### Table of electron affinity, minimum direct gap and ionisation energy for films that contain indium

Table lists 11 films that contain indium with electron affinity, minimum direct gap and ionisation energy, calculated with AM05 in Quantum ESPRESSO. Before the runs, all structures had been relaxed with PBEsol.

```
crystal	crystal structure	film	electron affinity (eV)	minimum direct gap (eV)	ionisation energy (eV)
GaInN2(11-20)	P3m1	10.1 Å	4.547	0.8	5.35
In5Sb2P3(110)	–	10 Å, Sb at the surface	3.863	0.5	4.17
In2SbAs(11-20)	P3m1	8.9 Å	3.861	1.0	4.85
AlInP2(11-20)	R3m	8.0 Å	4.071	1.7	5.47
GaInP2(11-20)	R3m	8.0 Å	3.940	1.6	5.23
In3As2P(100)	Imm2	8.5 Å	3.926	1.0	4.96
In2SeS(100)	Pmn2_1	8.1 Å	4.424	1.2	5.39
InP(110)	–	10 Å, P at the surface	4.055	1.1	5.09
ScInO3(100)	C2/m	11.5 Å	4.023	2.2	6.09
InAs(110)	zinc blende	17.2 Å	4.351	0.4	4.76
In5As2P3(110)	–	10 Å, As at the surface	3.927	1.0	4.83
```

ScInO3(100) has the largest minimum direct gap in the table, 2.2 eV. InAs(110) has the smallest, 0.4 eV. In most rows a higher ionisation energy goes with a larger minimum direct gap. GaInN2(11-20) vs In2SbAs(11-20): the ionisation energy of GaInN2(11-20) is higher (5.35 eV vs 4.85 eV), its minimum direct gap smaller (0.8 eV vs 1.0 eV). Contrary to the trend.